## Calculated density, effective hole mass, formation energy and minimum direct gap of crystals of space group C2/m

A table of 7 crystals of space group C2/m is given below, with the density, effective hole mass, formation energy and minimum direct gap of each. These quantities were computed with rev-vdW-DF2, and CP2K was used for the calculations.

| crystal | density (g/cm³) | hole mass (mₑ) | formation energy (eV/atom) | minimum direct gap (eV) |
|---|---|---|---|---|
| Sc2Al2InN5 | 5.2 | 0.50 | -1.31 | 1.62 |
| Sc2Al2GaN5 | 4.7 | 0.48 | -1.42 | 1.59 |
| YSc2Al2N5 | 4.6 | 0.42 | -1.70 | 1.55 |
| HfSiGe4N8 | 6.8 | 0.40 | -0.46 | 0.86 |
| ZrSiGe4N8 | 5.8 | 0.36 | -0.38 | 0.64 |
| Nb2Sn3S10 | 4.2 | 0.74 | -0.74 | 0.52 |
| SiGe4PbN8 | 6.9 | 0.84 | 0.08 | 0.52 |

In general, the density tends to be higher where the formation energy is higher. This is a tendency, not a strict rule. Not all crystals follow the trend, as Nb2Sn3S10 and Sc2Al2GaN5 show. The formation energy is higher for Nb2Sn3S10 (-0.74 eV/atom versus -1.42 eV/atom), but the density of Nb2Sn3S10, 4.2 g/cm³, is lower than that of Sc2Al2GaN5, 4.7 g/cm³.

For the 3 crystals that contain scandium, the formation energy averages -1.48 eV/atom. The remaining crystals average -0.38 eV/atom. The lowest formation energy in this set, -1.70 eV/atom, belongs to YSc2Al2N5, and the highest formation energy, 0.08 eV/atom, belongs to SiGe4PbN8.

Calculations like these are not able to show that every one of these crystals can be made. A number of them exist only on paper.